In this example, 15 crystals of space group R3m are compared. Their elastic constant C13, shear modulus and lattice thermal conductivity at 300 K were calculated with PBEsol, using the unnamed code.

```
crystal      C13 (GPa)  shear modulus (GPa)  lattice thermal conductivity at 300 K (W/(m K))
Cd5Te2Se2S       33.64                14.61                                             3.73
In7Sb3As4        29.06                22.16                                             7.55
GaIn6Sb7         25.25                21.37                                             8.74
Ga3In2Sb5        26.05                24.75                                             8.85
In5Sb4As         26.29                21.05                                             9.03
AlGa3InSb5       27.02                26.70                                            11.85
Ga5Sb3P2         29.82                36.41                                            14.96
Ga7Sb3As4        29.80                34.66                                            15.51
In7As6P          32.89                26.92                                            18.68
Al3In2As2P3      40.06                36.61                                            18.72
Al7Sb2As2P3      37.76                37.52                                            19.38
Al7Sb3As4        33.59                33.83                                            24.23
Al7Sb6As         30.30                29.82                                            25.16
GaIn6P7          38.85                33.81                                            33.87
B7Sb2As2P3       42.44               119.97                                           152.24
```

The shear modulus ranges from 14.61 GPa for Cd5Te2Se2S to 119.97 GPa for B7Sb2As2P3. As a rule, crystals with a higher shear modulus are seen to have a higher lattice thermal conductivity at 300 K as well, although there are exceptions.

The trend does not hold everywhere. Compared with Al7Sb6As, Ga5Sb3P2 has a higher shear modulus (36.41 GPa against 29.82 GPa), but its lattice thermal conductivity at 300 K is lower (14.96 W/(m K) against 25.16 W/(m K)). When the mean shear modulus is taken separately, 48.54 GPa is obtained for the 6 crystals that contain phosphorus and 25.44 GPa for the others.